The mean nearest-neighbour distance and work function of films with (010) faces from calculation

Using VASP 6.6.1 and PBE, we determined the mean nearest-neighbour distance and work function of 20 films with (010) faces. The table summarizes these results.

| crystal | crystal structure | film | mean nearest-neighbour distance (Å) | work function (eV) |
|---|---|---|---|---|
| ZrHf2CN2(010) | Imm2 | 4.6 Å | 2.2195 | 2.518 |
| ZrHfN2(010) | C2/m | 4.8 Å | 2.2079 | 3.450 |
| HfTi2CN2(010) | Immm | 8.9 Å | 2.1180 | 2.975 |
| NiSi(010) | Pnma | 6.8 Å | 2.2705 | 4.773 |
| TiTa3(010) | Cmmm | 9.3 Å | 2.7625 | 4.672 |
| Ta2AsP(010) | Imm2 | 8.6 Å | 2.5345 | 4.694 |
| PdWSi(010) | Pnma | 7.3 Å | 2.4135 | 4.613 |
| HfTiN(010) | Cmmm | 15.1 Å | 2.1364 | 3.573 |
| HfTiSi2(010) | P2_1/m | 3.7 Å | 2.5418 | 4.162 |
| CoNiB2(010) | Pmc2_1 | 11.7 Å | 1.9167 | 4.994 |
| GaNi2As(010) | Pmc2_1 | 5.8 Å | 2.3107 | 4.654 |
| NiPdSi2(010) | Pmc2_1 | 17.8 Å | 2.3492 | 4.295 |
| ScTiN2(010) | Pmmn | 6.6 Å | 2.1196 | 2.735 |
| CaAg(010) | Cmcm | 5.7 Å | 3.0083 | 2.617 |
| PdSn(010) | – | 8 Å, Pd at the surface | 2.6846 | 4.323 |
| ZrNi(010) | Cmcm | 5.0 Å | 2.6063 | 3.467 |
| YNi(010) | Pnma | 10.3 Å | 2.6094 | 3.309 |
| ZrTi2N3(010) | Immm | 6.6 Å | 2.1079 | 2.687 |
| TaW(010) | Imma | 9.1 Å | 2.7307 | 4.691 |
| HfVSi4(010) | Amm2 | 7.1 Å | 2.4805 | 4.549 |

Among these crystals, the mean nearest-neighbour distance was largest for CaAg(010), with 3.0083 Å, and smallest for CoNiB2(010), with 1.9167 Å. No clear relation between the work function and the mean nearest-neighbour distance was found in this table. A close match in work function between NiSi(010) (4.773 eV) and TaW(010) (4.691 eV) was not reflected in the mean nearest-neighbour distance, which was 2.2705 Å and 2.7307 Å, respectively.